Calculations with PBEsol, performed in Quantum ESPRESSO, provide the maximum gap near the Fermi level and defect formation energy of 9 tellurium vacancies in crystals that contain sulfur, which are shown in the table.

| crystal | crystal structure | defect | max. gap near the Fermi level (eV) | defect formation energy (eV) |
|---|---|---|---|---|
| Mg3ZnTe2S2 | Cmm2 | Te vacancy, cell of 31 atoms | 1.5 | 2.933 |
| Zn2TeS | R3m | Te vacancy, cell of 27 atoms | 0.9 | 1.825 |
| Cd4Te2SeS | Pm | Te vacancy (site 1 of 2), cell of 31 atoms | 0.6 | 1.762 |
| Mg2Zn4Te3S3 | P3m1 | Te vacancy (site 3 of 3), cell of 35 atoms | 0.6 | 2.888 |
| Na4Ag4Te2SeS | I4mm | Te vacancy, cell of 23 atoms | 0.5 | 1.903 |
| Sb2TeSeS | – | Te vacancy (3-fold site), sheet, cell of 19 atoms | 0.4 | 1.094 |
| Mg6Te4SeS | C2/m | Te vacancy (site 2 of 2), cell of 35 atoms | 0.4 | 2.775 |
| Ge3Te2S | Cm | Te vacancy (site 2 of 2), cell of 23 atoms | 0.4 | 2.135 |
| Zn3Te2S | P3m1 | Te vacancy (site 2 of 4), cell of 35 atoms | 0.2 | 2.891 |

The largest maximum gap near the Fermi level in the table belongs to the Te vacancy in Mg3ZnTe2S2 (1.5 eV), while the Te vacancy in Zn3Te2S has the smallest (0.2 eV). Knowing the maximum gap near the Fermi level of a crystal in this table does not allow a reliable guess at its defect formation energy. Averaged over the 4 crystals that contain zinc, the maximum gap near the Fermi level is 0.8 eV. For the remaining crystals the mean is 0.5 eV.

All defects considered here are neutral. Their energies are given for atoms exchanged with the pure elements.